Density and minimum direct gap in a set of crystals that contain indium

For 17 crystals that contain indium, the density and minimum direct gap were calculated with r2SCAN+rVV10, using the unnamed code, and the results are collected in the following table.

| crystal | structure | density (g/cm³) | minimum direct gap (eV) |
|---|---|---|---|
| AlInO3 | P6_3/mmc | 5.8 | 3.361 |
| InHO | Fddd | 6.2 | 2.871 |
| In2CdF4 | I4/mmm | 5.4 | 2.845 |
| InHO2 | Pmn2_1 | 6.2 | 2.578 |
| AlIn3O6 | R3 | 6.8 | 2.558 |
| LiInSe2 | Pna2_1 | 4.5 | 2.168 |
| Sc3GaInN5 | R3m | 5.8 | 2.109 |
| TaInGe2O6 | P4/mmm | 6.8 | 1.970 |
| In2O3 | R-3c | 7.3 | 1.847 |
| Ba2InSbO6 | P4/mmm | 7.1 | 1.800 |
| Ba2NbInO6 | P4/mmm | 6.7 | 1.787 |
| InGaZnO4 | R3m | 6.4 | 1.742 |
| InS | P-6m2 | 4.6 | 1.207 |
| InTlS2 | I4/mcm | 6.3 | 1.141 |
| InF | rock salt | 5.5 | 0.970 |
| In8Te2Se3S3 | P3m1 | 5.3 | 0.725 |
| In8TeSe6S | P3m1 | 5.4 | 0.682 |

Of the crystals listed, AlInO3 has the largest minimum direct gap, 3.361 eV, and In8TeSe6S the smallest, 0.682 eV. Sorting the crystals by density gives no recognizable order in the minimum direct gap.